This table gives volume per atom, Young's modulus and transverse speed of sound for 15 crystals that contain magnesium. They were computed in VASP 6.6.1 at the HSE06 level.

```
crystal	structure	volume per atom (Å³)	Young's modulus (GPa)	transverse speed of sound (km/s)
Mg2Al3GaO8	R-3m	9.66	261.0	5.0
Mg2AlGa3O8	R-3m	10.14	235.3	4.3
MgGa2O4	spinel	10.38	224.0	4.1
MgZnO2	P3m1	11.92	132.2	3.4
SrMg2AsP	P3m1	24.02	99.2	3.5
LiMgAs	half-Heusler	19.46	94.9	3.6
MgSiAs2	I-42d	23.32	84.1	3.0
Mg2Ge2SbAs2P	C2	25.38	73.4	2.6
MgSnAs2	I-42d	27.57	66.5	2.4
MgGeSbAs	I2_12_12_1	27.77	65.1	2.4
Mg2SeS	P-4m2	24.38	51.5	2.7
Mg4Se3S	P-43m	25.30	49.0	2.5
Mg4TeS3	Cm	25.07	48.6	2.6
Mg4Te3S	Cm	30.53	38.8	2.0
MgTe	wurtzite	33.68	35.4	1.9
```

MgTe has the largest volume per atom, 33.68 Å³, while Mg2Al3GaO8 has the smallest, 9.66 Å³. Across the table, the transverse speed of sound tends to be lower in crystals whose volume per atom is larger. The tendency does not hold for SrMg2AsP and MgZnO2. Although the volume per atom of SrMg2AsP, 24.02 Å³, is larger than that of MgZnO2, 11.92 Å³, its transverse speed of sound of 3.5 km/s is higher than the 3.4 km/s of MgZnO2. Of the crystals, 4 contain oxygen. Their mean volume per atom is 10.53 Å³, compared with 26.04 Å³ for the remainder.